Here are the bulk modulus, minimum optical phonon frequency, mean nearest-neighbour distance and longitudinal speed of sound of 14 crystals that contain indium, as obtained from PET-MAD-S 1.6 calculations with UPET 0.3.1.

| crystal | structure | bulk modulus (GPa) | min. optical phonon at Γ (cm⁻¹) | mean nearest-neighbour distance (Å) | longitudinal speed of sound (km/s) |
|---|---|---|---|---|---|
| MgIn2As | Cm | 43 | 35 | 2.7587 | 3.3 |
| GaIn2Te2Se | Immm | 43 | -82 | 2.9346 | 3.3 |
| GaIn3Sb2As2 | Cm | 50 | 40 | 2.6008 | 3.8 |
| In6SbAs3P2 | P3m1 | 56 | 27 | 2.6162 | 4.1 |
| In2AsP | Pca2_1 | 59 | 54 | 2.5754 | 4.3 |
| Ga2In4As3N3 | Cm | 91 | 48 | 2.2221 | 4.8 |
| GaInP2 | P3m1 | 71 | 66 | 2.4118 | 5.2 |
| InB5Sb4As2 | P3m1 | 93 | 37 | 2.2179 | 5.4 |
| Al2InSbN4 | Pm | 138 | 99 | 1.9532 | 5.9 |
| Al8GaInP10 | Cm | 78 | 65 | 2.3737 | 7.0 |
| Y4Sc3InN8 | P2/m | 165 | 89 | 2.3220 | 7.6 |
| Sc2InN3 | Immm | 194 | 149 | 2.2430 | 7.9 |
| YSc4InN6 | C2/m | 182 | 133 | 2.2353 | 8.2 |
| Sc5InN6 | Cmmm | 191 | 157 | 2.2323 | 8.7 |

The extremes of the minimum optical phonon frequency are Sc5InN6 at 157 cm⁻¹ and GaIn2Te2Se at -82 cm⁻¹. There is a tendency for the longitudinal speed of sound to be higher where the minimum optical phonon frequency is higher. An exception to this is In2AsP compared with InB5Sb4As2. Its minimum optical phonon frequency is higher (54 cm⁻¹ against 37 cm⁻¹), and still its longitudinal speed of sound (4.3 km/s) is lower than that of InB5Sb4As2 (5.4 km/s). Negative entries in this table are imaginary frequencies written with a minus sign. Their presence shows that the structure is not stable as given.